The table below lists the maximum atomic spin moment and degree of spin polarisation near the Fermi level of 20 crystals of three elements, calculated with LDA in CP2K. All structures had been relaxed with PBE before these calculations were made.

```
crystal      structure  max. spin moment of an atom (μB)  degree of spin polarisation (%)
CoNiSi2           Pmm2                              0.28                               24
YFe2B2          I4/mmm                              0.77                               46
AlCoNi    half-Heusler                              0.86                               67
TiVO4             Cmmm                              1.03                               98
TiVO4            I-4m2                              1.03                               91
Fe2SiGe           P2_1                              1.17                               74
Mn3AsC           Pm-3m                              1.30                               33
MnCrSi2           P2_1                              1.46                                0
Co4Cu3Ag        I4/mmm                              1.75                               73
VBiO3             P4mm                              1.79                               82
FeNiB             Fmmm                              1.98                               24
Mn5FeSn2          Amm2                              2.12                                2
Mn6SnBi          P-6m2                              2.12                                3
CaMnSi          P4/nmm                              2.36                               28
CrTeC           Pmn2_1                              2.55                               68
TiCr3O6             R3                              2.95                               91
TiMnCo2        Heusler                              3.38                               64
Mn2CoNi         P4/mmm                              3.45                               47
MnBiO3            P4mm                              3.82                               82
Mg2Mn2N         P4/mmm                              3.98                               30
```

The degree of spin polarisation near the Fermi level and the maximum atomic spin moment show no clear relation in this table.